### Results for crystals that contain ruthenium: densities of states near the Fermi level

The table lists the densities of states near the Fermi level of 7 crystals that contain ruthenium, calculated with MS2 in VASP 6.6.1. The geometry of each crystal was taken from a previous relaxation with r2SCAN. Note on the mass column: these values follow from the formulas and are not calculated results.

\begin{tabular}{lrrr}
\hline
crystal & structure & DOS within 0.2 eV of the Fermi level (states/eV per atom) & mean atomic mass (u) \\
\hline
Sr2TiRuO6 & P4/mmm & 0.16 & 42.0 \\
Al4CuRu & P4/mmm & 0.45 & 45.4 \\
Sr2HfRuO6 & C2/m & 0.21 & 55.1 \\
HfRu3N4 & C2/m & 0.53 & 67.2 \\
Ru3SiGe4 & P3m1 & 0.71 & 77.7 \\
Al4NiPt2Ru & Cmmm & 0.33 & 82.2 \\
PdRuGe & P4/nmm & 1.08 & 93.4 \\
\hline
\end{tabular}

As a tendency, a higher mean atomic mass goes with a higher density of states near the Fermi level. A few crystals may depart from it. Compare Al4NiPt2Ru with HfRu3N4: the mean atomic mass is higher for Al4NiPt2Ru (82.2 u) than for HfRu3N4 (67.2 u), while the density of states near the Fermi level of Al4NiPt2Ru (0.33 states/eV per atom) is lower than that of HfRu3N4 (0.53 states/eV per atom). This is an exception to the tendency. With 1.08 states/eV per atom, the density of states near the Fermi level of PdRuGe is the highest in the table. The density of states near the Fermi level of Sr2TiRuO6, 0.16 states/eV per atom, is the lowest.